Density, formation energy and mean nearest-neighbour distance across crystals that contain zirconium

For 15 crystals that contain zirconium, the density, formation energy and mean nearest-neighbour distance were computed at the PBE+D3(BJ) level with VASP. The table gives the results. Unlike the other columns, the mean atomic mass comes from the formula and not from the calculations.

<table>
<tr><th>crystal</th><th>structure</th><th>density (g/cm³)</th><th>formation energy (eV/atom)</th><th>mean atomic mass (u)</th><th>mean nearest-neighbour distance (Å)</th></tr>
<tr><td>ZrSnTe2Se2</td><td>Pm</td><td>6.04</td><td>−0.6320</td><td>104</td><td>2.75</td></tr>
<tr><td>ZrNb4TeSe9</td><td>P3m1</td><td>6.65</td><td>−0.8694</td><td>87</td><td>2.63</td></tr>
<tr><td>ZrSiTe</td><td>P4/nmm</td><td>6.59</td><td>−0.8868</td><td>82</td><td>2.77</td></tr>
<tr><td>ZrTaNbPtS8</td><td>P2/m</td><td>5.82</td><td>−1.0108</td><td>68</td><td>2.45</td></tr>
<tr><td>Zr2W2Se3S5</td><td>P3m1</td><td>6.44</td><td>−1.0159</td><td>79</td><td>2.53</td></tr>
<tr><td>ZrPtS4</td><td>P-3m1</td><td>5.87</td><td>−1.0580</td><td>69</td><td>2.47</td></tr>
<tr><td>ZrTaW2S8</td><td>Pmm2</td><td>6.64</td><td>−1.0680</td><td>75</td><td>2.43</td></tr>
<tr><td>ZrHfNbSe6</td><td>P3m1</td><td>6.72</td><td>−1.1399</td><td>93</td><td>2.65</td></tr>
<tr><td>ZrHfV2S8</td><td>C2/m</td><td>4.62</td><td>−1.2477</td><td>52</td><td>2.41</td></tr>
<tr><td>Zr2TeSe2S</td><td>Pm</td><td>5.49</td><td>−1.2944</td><td>83</td><td>2.65</td></tr>
<tr><td>ZrHf3Se8</td><td>P2/m</td><td>7.18</td><td>−1.3385</td><td>105</td><td>2.67</td></tr>
<tr><td>Zr3Se2S4</td><td>P-3m1</td><td>4.57</td><td>−1.5506</td><td>62</td><td>2.60</td></tr>
<tr><td>Zr3SeS5</td><td>P3m1</td><td>4.26</td><td>−1.6076</td><td>57</td><td>2.57</td></tr>
<tr><td>ZrHf2TiCl12</td><td>P-31m</td><td>3.76</td><td>−1.8242</td><td>58</td><td>2.49</td></tr>
<tr><td>ZrCl3</td><td>P6_3/mcm</td><td>3.15</td><td>−1.8574</td><td>49</td><td>2.54</td></tr>
</table>

The density spans from 3.15 g/cm³ for ZrCl3 to 7.18 g/cm³ for ZrHf3Se8. In most pairs of crystals, the one with the higher density also has the higher mean atomic mass. ZrTaW2S8 and ZrSnTe2Se2 go against this tendency. ZrTaW2S8 has the higher density (6.64 g/cm³ against 6.04 g/cm³), yet its mean atomic mass, 75 u, is lower than that of ZrSnTe2Se2, 104 u. A volume per atom of 28.6 Å³ for ZrSnTe2Se2, against 18.7 Å³ for ZrTaW2S8, explains why ZrSnTe2Se2 is the less dense crystal even though its atoms are heavier.